Computed mean nearest-neighbour distance and surface energy for a set of films with (100) faces

Here the calculated mean nearest-neighbour distance and surface energy are shown for 6 films with (100) faces. The values come from SevenNet-0 calculations carried out in SevenNet.

\begin{tabular}{lrrrr}
\hline
crystal & crystal structure & film & mean nearest-neighbour distance (Å) & surface energy (J/m²) \\
\hline
SiO2(100) & P4\_12\_12 & 5.0 Å & 1.6371 & 0.64 \\
NiPdSi2(100) & Pmn2\_1 & 6.8 Å & 2.3269 & 0.99 \\
MgZn3O4(100) & Imm2 & 6.9 Å & 1.9545 & 1.02 \\
ReGe2(100) & C2/m & 8.0 Å & 2.5573 & 1.17 \\
MnFe5(100) & C2/m & 10.2 Å & 2.3958 & 1.71 \\
FeCo4(100) & C2/m & 10.7 Å & 2.4451 & 2.17 \\
\hline
\end{tabular}

Looking at the mean nearest-neighbour distance column, ReGe2(100) comes out on top with 2.5573 Å and SiO2(100) at the bottom with 1.6371 Å. In this table, a larger mean nearest-neighbour distance mostly goes along with a higher surface energy. One exception is NiPdSi2(100) compared with MgZn3O4(100): its mean nearest-neighbour distance is larger, 2.3269 Å against 1.9545 Å, but its surface energy of 0.99 J/m² is lower than the 1.02 J/m² of MgZn3O4(100).